## Table of substitution energy, change in volume per atom and distance to the site's neighbours for point defects in crystals that contain phosphorus

The table lists the substitution energy, change in volume per atom and distance to the site's neighbours of 8 point defects in crystals that contain phosphorus, all calculated with PET-MAD-S 1.6 in UPET.

```json
[
  {"crystal": "Ga2PN", "crystal structure": "R3m", "defect": "C-doped, cell of 28 atoms", "substitution energy (eV)": 1.33, "change in volume (%)": -3.913, "mean distance to neighbours (Å)": 1.9601},
  {"crystal": "In3P2N", "crystal structure": "P3m1", "defect": "Si-doped, cell of 24 atoms", "substitution energy (eV)": 0.25, "change in volume (%)": 4.446, "mean distance to neighbours (Å)": 2.5617},
  {"crystal": "In2AsP", "crystal structure": "Cm", "defect": "S-doped, cell of 24 atoms", "substitution energy (eV)": -0.49, "change in volume (%)": 0.548, "mean distance to neighbours (Å)": 2.6768},
  {"crystal": "Ga6AsP5", "crystal structure": "P3m1", "defect": "Ge-doped, cell of 36 atoms", "substitution energy (eV)": 1.64, "change in volume (%)": 0.848, "mean distance to neighbours (Å)": 2.3859},
  {"crystal": "AlCuGe2P4", "crystal structure": "I-4", "defect": "Sn-doped, cell of 32 atoms", "substitution energy (eV)": 1.57, "change in volume (%)": 1.592, "mean distance to neighbours (Å)": 2.5187},
  {"crystal": "AlIn4P5", "crystal structure": "I-4", "defect": "Ge-doped, cell of 30 atoms", "substitution energy (eV)": 1.52, "change in volume (%)": 0.955, "mean distance to neighbours (Å)": 2.5541},
  {"crystal": "MoP2", "crystal structure": "Cmc2_1", "defect": "Pt-doped, cell of 36 atoms", "substitution energy (eV)": 1.86, "change in volume (%)": 1.179, "mean distance to neighbours (Å)": 2.5743},
  {"crystal": "GaB2P3", "crystal structure": "P3m1", "defect": "Si-doped, cell of 24 atoms", "substitution energy (eV)": 1.54, "change in volume (%)": -0.486, "mean distance to neighbours (Å)": 1.9786}
]
```

We find the highest substitution energy for Pt-doped MoP2, at 1.86 eV, and the lowest substitution energy for S-doped In2AsP, at -0.49 eV. Knowing the change in volume per atom of a crystal in this table tells us little about its substitution energy. The 3 crystals that contain indium have a mean substitution energy of 0.43 eV, while the others average 1.59 eV. The defect energies assume neutral defects and atoms exchanged with the pure elements.